## Crystals that contain fluorine and their calculated net spin moment per atom and band gap

The table below lists the net spin moment per atom and band gap of 12 crystals that contain fluorine, calculated with PBEsol in FLEUR MaX-R8.1. Before these calculations, the structures were relaxed with a different method, PBE.

```
crystal                    net moment per atom (μB)  band gap (eV)
CsMnF3 (cubic perovskite)                      1.00            1.9
RbMnF3 (cubic perovskite)                      1.00            1.4
MnZnCo2F8 (Pm)                                 0.92            0.4
LiFeF4 (Cmmm)                                  0.83            0.7
CoF3 (R-3c)                                    0.68            0.0
DyBi2O4F (P4/mmm)                              0.63            0.0
Rb2LiFeF6 (P-3m1)                              0.50            1.5
K2MgFeF6 (C2/m)                                0.40            0.2
Li4CoF7 (F-43m)                                0.33            0.0
Rb2TiAgF6 (Fm-3m)                              0.10            0.0
CrF2 (P4_2/mnm)                                0.00            0.0
KCoF3 (cubic perovskite)                       0.00            0.0
```

Of the crystals listed, 3 contain manganese. Their mean net spin moment per atom is 0.97 μB, while the others have a mean of 0.39 μB. The band gap and the net spin moment per atom broadly rise together. Crystals with a larger band gap mostly also have a larger net spin moment per atom. One departure from the trend: Rb2LiFeF6 has a larger band gap than MnZnCo2F8 (1.5 eV versus 0.4 eV), while its net spin moment per atom is smaller (0.50 μB versus 0.92 μB). With PBEsol, calculated band gaps tend to be smaller than the measured values. It should be kept in mind that such calculations do not show whether every one of these crystals can be made. Some are known only as hypothetical structures.